Calculations with PBEsol in CP2K 2026.2 gave the band gap, electron affinity and ionisation energy of 7 films that contain fluorine. The table below shows the results. The calculations used structures relaxed beforehand with r2SCAN.

```
crystal          crystal structure    film  band gap (eV)  electron affinity (eV)  ionisation energy (eV)
CsKF2(110)                  P4/mmm   5.7 Å          4.483                     0.7                     5.1
BaClF(100)                  P4/nmm   8.7 Å          5.155                     1.2                     6.3
SrF2(111)                 fluorite  13.2 Å          6.495                     1.3                     7.8
Ca2SF2(11-20)                P-3m1   9.7 Å          3.064                     1.6                     4.7
RbSrCO3F(11-20)              P-6m2   7.9 Å          3.495                     1.7                     5.2
BaCdAsF(100)                P4/nmm   4.4 Å          0.808                     2.9                     3.7
BaCdSbF(100)                P4/nmm   4.6 Å          0.666                     2.9                     3.5
```

Of the crystals in the table, SrF2(111) has the highest ionisation energy, at 7.8 eV. BaCdSbF(100) has the lowest, at 3.5 eV. Most crystals with a higher ionisation energy also show a larger band gap. The tendency does not hold for RbSrCO3F(11-20) and CsKF2(110). The ionisation energy of RbSrCO3F(11-20) is higher: 5.2 eV against 5.1 eV. But its band gap is smaller: 3.495 eV against 4.483 eV.